**Crystals that contain zirconium, computed volume per atom and density**

The table holds calculated volume per atom and density of 10 crystals that contain zirconium. Method: EAM. Program: LAMMPS 22 Jul 2025. Unlike the other values, the mean atomic mass is fixed by the formula.

| crystal | structure | volume per atom (Å³) | density (g/cm³) | mean atomic mass (u) |
|---|---|---|---|---|
| MgZr | CsCl type | 21.59 | 4.4 | 57.8 |
| ZrAlNi2 | Heusler | 14.76 | 6.6 | 58.9 |
| ZrAl | WC type | 21.10 | 4.7 | 59.1 |
| ZrTi | Pmmn | 20.38 | 5.7 | 69.5 |
| ZrTi | P4/mmm | 20.26 | 5.7 | 69.5 |
| ZrCu | P4/nmm | 16.50 | 7.8 | 77.4 |
| Zr3Cu | Cu3Au type | 20.03 | 7.0 | 84.3 |
| Zr2Pd | I4/mmm | 21.00 | 7.6 | 96.3 |
| ZrWMo | Imma | 18.37 | 11.2 | 123.7 |
| ZrPt | CsCl type | 19.72 | 12.1 | 143.2 |

The volume per atom is largest for MgZr (21.59 Å³) and smallest for ZrAlNi2 (14.76 Å³). Crystals with a larger volume per atom mostly have a lower density. ZrPt and ZrAlNi2 break the trend. The volume per atom is larger for ZrPt (19.72 Å³) than for ZrAlNi2 (14.76 Å³). The density is higher for ZrPt (12.1 g/cm³) than for ZrAlNi2 (6.6 g/cm³). Why is ZrPt denser than ZrAlNi2, with a larger volume per atom? Its mean atomic mass is higher, 143.2 u against 58.9 u. Since density is mean atomic mass over volume per atom, this fully explains it. Zr2Pd and ZrTi (P4/mmm) likewise do not follow the tendency. For Zr2Pd, the volume per atom is 21.00 Å³. For ZrTi (P4/mmm), it is 20.26 Å³. The density is 7.6 g/cm³ for Zr2Pd and 5.7 g/cm³ for ZrTi (P4/mmm). So Zr2Pd has the larger volume per atom, but its density is higher. Zr2Pd is denser than ZrTi (P4/mmm) although its volume per atom is larger. Its atoms are heavier on average (96.3 u against 69.5 u). That is the whole reason, since density is mean atomic mass over volume per atom.